The defect formation energy and density of states near the Fermi level shown below for 15 point defects in crystals that contain nitrogen were calculated with PBEsol, with every run done in VASP.

| crystal | crystal structure | defect | defect formation energy (eV) | DOS within 0.4 eV of the Fermi level (states/eV per atom) |
|---|---|---|---|---|
| Zr2Hf2CN3 | P-6m2 | N vacancy (next to 6 Hf), cell of 31 atoms | 4.395 | 0.3 |
| ZrTiN2 | P4/mmm | Zr vacancy, cell of 31 atoms | 4.139 | 0.4 |
| MoN | WC type | N interstitial, cell of 37 atoms | 4.004 | 0.5 |
| Al3Ga3PN5 | P3m1 | N vacancy (site 5 of 5), cell of 35 atoms | 3.385 | 0.2 |
| HfTi4N5 | C2/m | N vacancy (next to 2 Hf and 4 Ti), cell of 29 atoms | 3.160 | 0.4 |
| HfTaNb4N6 | Amm2 | Nb vacancy (site 1 of 4), cell of 23 atoms | 3.095 | 0.3 |
| Ti2CN | R-3m | N vacancy, cell of 31 atoms | 2.939 | 0.3 |
| HfTi3N4 | R-3m | N vacancy (next to 6 Ti), cell of 31 atoms | 2.881 | 0.4 |
| Zr3TiN4 | Pm-3m | Ti vacancy, cell of 31 atoms | 2.572 | 0.4 |
| YInN2 | P4/mmm | Y interstitial, cell of 33 atoms | 2.264 | 0.1 |
| Hf4CN2 | Cmme | C-on-N antisite (site 2 of 2), cell of 28 atoms | 1.967 | 0.5 |
| W2MoN3 | P-6m2 | B interstitial, +2% biaxial strain in the (0001) plane, cell of 25 atoms | 1.401 | 0.4 |
| HfN | rock salt | H interstitial, cell of 33 atoms | 1.386 | 0.3 |
| AlGa3P2N2 | P3m1 | Al-on-Ga antisite (site 1 of 3), +2.4% biaxial strain in the (0001) plane, cell of 32 atoms | −1.149 | 0.1 |
| Nb2CN | Imm2 | N-on-C antisite, cell of 32 atoms | −2.328 | 0.5 |

We see no consistent pattern linking density of states near the Fermi level to defect formation energy among these crystals. If we split the table into crystals that contain zirconium and those that do not, the 3 in the first group have a mean defect formation energy of 3.702 eV and the rest a mean of 1.917 eV. The defect formation energy ranges from −2.328 eV for the N-on-C antisite in Nb2CN to 4.395 eV for the N vacancy in Zr2Hf2CN3. We treat the defects as neutral, with energies for atoms exchanged with the pure elements.